The following density, band gap and mean nearest-neighbour distance values were obtained from VASP calculations with revTPSS. The set comprised 6 crystals that contain oxygen. The mean atomic mass was not a result of the calculations. It followed from the chemical formula. These calculations did not establish whether every crystal listed could be made. Some of them existed only on paper.

```
crystal      structure  density (g/cm³)  mean atomic mass (u)  band gap (eV)  mean nearest-neighbour distance (Å)
HfO2            rutile            9.291                  70.2          4.023                               2.0869
ScTaPb2O6       P4/mmm            9.086                  73.6          2.026                               2.1451
ZrHfGe2O8          I-4            7.120                  45.2          4.000                               1.8634
YGaIn2O6            R3            6.457                  48.4          2.119                               2.0676
ZnO        zinc blende            5.656                  40.7          0.566                               1.9797
TiSnSeO2          Pmm2            5.362                  55.5          0.000                               2.1440
```

A larger band gap mostly went together with a higher density. Against the tendency, ZrHfGe2O8 shows a larger band gap than ScTaPb2O6 (4.000 eV vs. 2.026 eV), while its density is lower (7.120 g/cm³ vs. 9.086 g/cm³). HfO2 came out with the largest band gap, 4.023 eV. At the other end, TiSnSeO2 gave 0.000 eV.